# Calculated formation energy, lattice parameter c and lattice parameter b of crystals of space group Aem2

For each of 6 crystals of space group Aem2, the table shows the formation energy, lattice parameter c and lattice parameter b. These figures were computed with PET-MAD-S 1.6+D3(BJ), using UPET.

```
crystal	formation energy (eV/atom)	c (Å)	b (Å)
Ga2HgS4	-0.7355	10.47	7.67
Al4SbAs2P	-0.4965	11.45	8.10
ZnIn2Se4	-0.7425	11.51	8.07
In2CdSe4	-0.7146	11.59	8.30
GaInHgTe4	-0.3761	12.36	8.65
MgAg2SnTe4	-0.3606	12.60	9.17
```

Where the formation energy is higher, the lattice parameter b is mostly larger too. Compare Ga2HgS4 with ZnIn2Se4. With −0.7355 eV/atom against −0.7425 eV/atom, Ga2HgS4 has the higher formation energy. Its lattice parameter b, however, is smaller, at 7.67 Å against 8.07 Å. MgAg2SnTe4 has the highest formation energy in the table, −0.3606 eV/atom. The lowest formation energy belongs to ZnIn2Se4, at −0.7425 eV/atom.